**Transverse speed of sound and density in crystals that contain phosphorus, computed values**

We ran PET-MAD-S 1.6 calculations in UPET 0.3.1 for 9 crystals that contain phosphorus. The table shows the resulting transverse speed of sound and density.

```
crystal       structure  transverse speed of sound (km/s)  density (g/cm³)
TaNbP2               Pc                             3.362             8.79
Ga2SnPbAs2P2         Cm                             2.096             6.42
RbPb2PBr2         P-6m2                             1.558             5.91
In6SbAs3P2           Cm                             2.198             5.34
In5As3P2            R3m                             2.229             5.23
Al6SbAs3P2           Cm                             3.400             3.41
Al7As5P2            R3m                             3.531             3.34
Al5As2P3            R3m                             3.892             2.92
Al7AsP6             R3m                             4.251             2.56
```

Crystals with a higher transverse speed of sound tend to have a lower density. The trend is not strict. For TaNbP2 the transverse speed of sound is 3.362 km/s, for RbPb2PBr2 it is 1.558 km/s. So TaNbP2 has the higher transverse speed of sound. But the density of TaNbP2 (8.79 g/cm³) is higher than that of RbPb2PBr2 (5.91 g/cm³). Of all crystals in the table, Al7AsP6 has the highest transverse speed of sound (4.251 km/s). RbPb2PBr2 has the lowest transverse speed of sound (1.558 km/s).